**Maximum gap near the Fermi level and maximum atomic spin moment calculated for point defects in crystals that contain titanium**

We report here the maximum gap near the Fermi level and maximum atomic spin moment of 6 point defects in crystals that contain titanium, as calculated at the WC level in GPAW 26.7.0. Prior to these calculations, all structures were relaxed with r2SCAN.

```
crystal     crystal structure                                      defect  max. gap near the Fermi level (eV)  max. spin moment of an atom (μB)
BaTiSi3O9               P-6c2           Li interstitial, cell of 29 atoms                               3.503                               0.7
TiSiO4                  F-43m                   V-doped, cell of 24 atoms                               2.788                               0.7
MgTiO3                      –  Ti-on-Mg antisite, sheet, cell of 30 atoms                               2.617                               0.7
HfTiAl4O10               Amm2                                        5% N                               2.610                               0.2
Li2Ti6O13                C2/m                                     7.69% N                               1.905                               0.3
SrTi2PbO6                Pmm2                                     8.33% N                               1.055                               0.2
```

Values of the maximum gap near the Fermi level range from 1.055 eV for SrTi2PbO6 with 8.33% N to 3.503 eV for the Li interstitial in BaTiSi3O9. The maximum gap near the Fermi level and the maximum atomic spin moment broadly increase together across the table.

The comparison of HfTiAl4O10 with 5% N with Li2Ti6O13 with 7.69% N runs counter to this trend. Although HfTiAl4O10 with 5% N has the larger maximum gap near the Fermi level of the two (2.610 eV against 1.905 eV), its maximum atomic spin moment is smaller (0.2 μB against 0.3 μB). With maximum gaps near the Fermi level of 2.617 eV and 2.610 eV, the Ti-on-Mg antisite in MgTiO3 and HfTiAl4O10 with 5% N are nearly matched, but the maximum atomic spin moment of the Ti-on-Mg antisite in MgTiO3 is 0.7 μB and that of HfTiAl4O10 with 5% N is 0.2 μB.